The table lists surface energy and mean nearest-neighbour distance for 9 films that contain gallium, calculated with PET-MAD-S 1.6+D3(BJ) in UPET.

| crystal | crystal structure | film | surface energy (J/m²) | mean nearest-neighbour distance (Å) |
|---|---|---|---|---|
| Al2GaInN4(010) | Cm | 8.1 Å | 2.14 | 1.88 |
| GaP(10-10) | wurtzite | 6.6 Å | 0.91 | 2.29 |
| Al3GaAsP3(11-20) | R3m | 7.8 Å | 1.07 | 2.34 |
| Ga3As2P(10-10) | P6_3mc | 6.8 Å | 0.77 | 2.36 |
| AlGa2SbP2(11-20) | P3m1 | 6.1 Å | 0.83 | 2.39 |
| Ga3SbAsP(11-20) | P3m1 | 6.2 Å | 0.79 | 2.42 |
| Ga2InAs3(100) | Imm2 | 6.1 Å | 0.80 | 2.47 |
| AlGa2Sb2As(100) | Imm2 | 4.3 Å | 0.65 | 2.52 |
| AlGaInSb3(100) | Imm2 | 11.1 Å | 0.67 | 2.68 |

Of the crystals listed, AlGaInSb3(100) has the largest mean nearest-neighbour distance (2.68 Å) and Al2GaInN4(010) the smallest mean nearest-neighbour distance (1.88 Å). The mean nearest-neighbour distance and the surface energy largely run against each other: a larger mean nearest-neighbour distance usually comes with a lower surface energy. Ga2InAs3(100) departs from this. Its mean nearest-neighbour distance is larger than that of Ga3As2P(10-10) (2.47 Å against 2.36 Å), yet its surface energy is higher (0.80 J/m² against 0.77 J/m²).